The density and volume per atom below are computed values. We got them with r2SCAN in VASP, for 10 crystals that contain tantalum. Don't count the mean atomic mass as a result. It comes from the formula alone.

```
crystal     structure  density (g/cm³)  mean atomic mass (u)  volume per atom (Å³)
TaReTe2S2        Imm2             8.22                 114.4                  23.1
TaAl           P4/mmm            10.41                 104.0                  16.6
TiTaMo4          P2/m            10.56                 102.1                  16.1
Ta5Al2C3         R-3m            12.08                  99.5                  13.7
Ta2CN           P-3m1            14.78                  97.0                  10.9
Ta3Cr3W2N4       P4mm            13.79                  93.5                  11.3
TaNi6W          P-6m2            12.59                  89.6                  11.8
Ta3WS8           Cmmm             6.87                  81.9                  19.8
Ta2S5            Pbam             4.69                  74.6                  26.4
TiTaCN         P4/mmm            10.18                  63.7                  10.4
```

For the volume per atom, the two ends are Ta2S5 at 26.4 Å³ and TiTaCN at 10.4 Å³. Put the density next to the volume per atom. Mostly, when one goes up, the other goes down. Here's an exception. The density of Ta5Al2C3, 12.08 g/cm³, is higher than the 10.18 g/cm³ of TiTaCN. Even so, the volume per atom of Ta5Al2C3 is larger: 13.7 Å³, where TiTaCN has 10.4 Å³. Why is Ta5Al2C3 denser than TiTaCN? Its volume per atom is larger, after all. The answer is mass. The mean atomic mass of Ta5Al2C3 is 99.5 u, against 63.7 u for TiTaCN. Density is mean atomic mass over volume per atom. So the heavier atoms win. Average the volume per atom over the 3 crystals that contain sulfur. You get 23.1 Å³. Over the rest, 13.0 Å³.